### Calculated density of states near the Fermi level, density and volume per atom: crystals of space group R3m

Calculated density of states near the Fermi level, density and volume per atom of 14 crystals of space group R3m are given below. Method: rev-vdW-DF2. Program: VASP 6.6.1. The column of mean atomic mass follows directly from each formula.

```json
[
  {"crystal": "ScAuIN", "DOS within 0.2 eV of the Fermi level (states/eV per atom)": 0.0, "mean atomic mass (u)": 95.7, "density (g/cm³)": 8.378, "volume per atom (Å³)": 18.97},
  {"crystal": "ZnGeO3", "DOS within 0.2 eV of the Fermi level (states/eV per atom)": 0.2, "mean atomic mass (u)": 37.2, "density (g/cm³)": 5.198, "volume per atom (Å³)": 11.88},
  {"crystal": "Ga3In2As2N3", "DOS within 0.2 eV of the Fermi level (states/eV per atom)": 0.2, "mean atomic mass (u)": 63.1, "density (g/cm³)": 6.111, "volume per atom (Å³)": 17.14},
  {"crystal": "SrZrAg2Sn2", "DOS within 0.2 eV of the Fermi level (states/eV per atom)": 0.2, "mean atomic mass (u)": 105.3, "density (g/cm³)": 6.843, "volume per atom (Å³)": 25.56},
  {"crystal": "Si4Ge3PbC2", "DOS within 0.2 eV of the Fermi level (states/eV per atom)": 0.2, "mean atomic mass (u)": 56.1, "density (g/cm³)": 5.311, "volume per atom (Å³)": 17.56},
  {"crystal": "SnPbSe3", "DOS within 0.2 eV of the Fermi level (states/eV per atom)": 0.3, "mean atomic mass (u)": 112.6, "density (g/cm³)": 6.860, "volume per atom (Å³)": 27.25},
  {"crystal": "NbGeSnC", "DOS within 0.2 eV of the Fermi level (states/eV per atom)": 0.5, "mean atomic mass (u)": 74.1, "density (g/cm³)": 6.302, "volume per atom (Å³)": 19.52},
  {"crystal": "NiSnS3", "DOS within 0.2 eV of the Fermi level (states/eV per atom)": 0.5, "mean atomic mass (u)": 54.7, "density (g/cm³)": 4.917, "volume per atom (Å³)": 18.48},
  {"crystal": "CrPtTeS", "DOS within 0.2 eV of the Fermi level (states/eV per atom)": 0.5, "mean atomic mass (u)": 101.7, "density (g/cm³)": 7.667, "volume per atom (Å³)": 22.02},
  {"crystal": "VSnBiTe4", "DOS within 0.2 eV of the Fermi level (states/eV per atom)": 0.5, "mean atomic mass (u)": 127.0, "density (g/cm³)": 6.995, "volume per atom (Å³)": 30.15},
  {"crystal": "Mn2AsBr", "DOS within 0.2 eV of the Fermi level (states/eV per atom)": 0.5, "mean atomic mass (u)": 66.2, "density (g/cm³)": 5.167, "volume per atom (Å³)": 21.27},
  {"crystal": "TaSe2", "DOS within 0.2 eV of the Fermi level (states/eV per atom)": 0.6, "mean atomic mass (u)": 113.0, "density (g/cm³)": 8.527, "volume per atom (Å³)": 22.00},
  {"crystal": "VSe2", "DOS within 0.2 eV of the Fermi level (states/eV per atom)": 0.7, "mean atomic mass (u)": 69.6, "density (g/cm³)": 5.897, "volume per atom (Å³)": 19.61},
  {"crystal": "NbSe2", "DOS within 0.2 eV of the Fermi level (states/eV per atom)": 0.7, "mean atomic mass (u)": 83.6, "density (g/cm³)": 6.378, "volume per atom (Å³)": 21.77}
]
```

Of the crystals listed, VSnBiTe4 has the largest volume per atom and ZnGeO3 the smallest. In most cases, the higher the mean atomic mass, the larger the volume per atom. Against the tendency: mean atomic mass 95.7 u for ScAuIN and 66.2 u for Mn2AsBr, volume per atom 18.97 Å³ and 21.27 Å³. The volume per atom of ScAuIN is thus smaller despite its higher mean atomic mass. Volume per atom increases at every step down the group in the series VSe2 19.61 Å³, NbSe2 21.77 Å³, TaSe2 22.00 Å³. Crystals that contain germanium (3 of them) average 16.32 Å³ in volume per atom. The remaining crystals average 22.20 Å³.

Synthesizability is not addressed here. Some of the crystals are known only on paper.